All values in the table were calculated with PBEsol in GPAW and give the maximum atomic spin moment and defect formation energy of 10 point defects in crystals that contain manganese.

```
crystal	crystal structure	defect	max. spin moment of an atom (μB)	defect formation energy (eV)
Ca6MnN5	P6_3/mcm	F interstitial, cell of 25 atoms	1.651	-4.157
CaMnSi	P4/nmm	Si-on-Mn antisite, cell of 24 atoms	1.927	0.029
BaMnO3	P6_3/mmc	Ba vacancy (site 1 of 2), cell of 39 atoms	2.571	7.699
Cs2MnF6	Fm-3m	Mn vacancy, cell of 35 atoms	2.691	14.367
MnNi2Si	Heusler	Si-on-Ni antisite, cell of 32 atoms	3.052	1.339
Mn2FeSe2S	P3m1	Mn-on-S antisite, cell of 24 atoms	3.712	1.660
MnAuSn	half-Heusler	Au vacancy, cell of 23 atoms	3.840	1.627
Na14Mn2O9	P-3	O vacancy (site 2 of 3), cell of 24 atoms	4.081	4.587
MnO	R-3m	Mn vacancy, −3.6% biaxial strain in the (0001) plane, cell of 27 atoms	4.157	-3.200
MnGeO3	R-3	Ge vacancy, cell of 39 atoms	4.271	2.016
```

No clear relation between maximum atomic spin moment and defect formation energy appears in these data. The Ge vacancy in MnGeO3 has the largest maximum atomic spin moment in the table (4.271 μB), and the F interstitial in Ca6MnN5 has the smallest maximum atomic spin moment (1.651 μB). The mean maximum atomic spin moment is 3.770 μB for the 4 crystals that contain oxygen and 2.812 μB for the others. Energies are reported for neutral defects, taking the pure elements as the source and sink of atoms.